### Table of substitution energy, change in volume per atom and distance to the site's neighbours for point defects in crystals that contain nitrogen

Here are 7 point defects in crystals that contain nitrogen. For each I give the substitution energy, change in volume per atom and distance to the site's neighbours as I calculated them at the rVV10 level with the unnamed code.

| crystal | crystal structure | defect | substitution energy (eV) | change in volume (%) | mean distance to neighbours (Å) |
|---|---|---|---|---|---|
| BN | P-6m2 | O-doped, cell of 48 atoms | 1.332 | -0.612 | 1.4954 |
| AlB5N6 | Cm | C-doped, cell of 36 atoms | 3.932 | 0.916 | 1.4152 |
| AlB6N7 | R3 | C-doped, cell of 56 atoms | 4.137 | 1.034 | 1.4939 |
| AgNO2 | Imm2 | S-doped, cell of 32 atoms | -1.564 | 1.166 | 1.5385 |
| PdN2O6 | P2_1/c | Si-doped, cell of 36 atoms | -4.523 | 2.768 | 1.5842 |
| W2N3 | P6_3/mmc | S-doped, cell of 40 atoms | -1.584 | 3.030 | 2.4278 |
| HgCN2 | P2_1/c | Ge-doped, cell of 32 atoms | 0.650 | 5.367 | 1.9774 |

The change in volume per atom ranges from -0.612 % for O-doped BN up to 5.367 % for Ge-doped HgCN2. As far as I can see, distance to the site's neighbours and change in volume per atom tend to rise together here. I'd point out O-doped BN and C-doped AlB5N6 as a counterexample. O-doped BN has a distance to the site's neighbours of 1.4954 Å and C-doped AlB5N6 one of 1.4152 Å, while their changes in volume per atom are -0.612 % and 0.916 %, so the change in volume per atom of O-doped BN is smaller. I treated the defects as neutral and took the pure elements as the source and sink of exchanged atoms.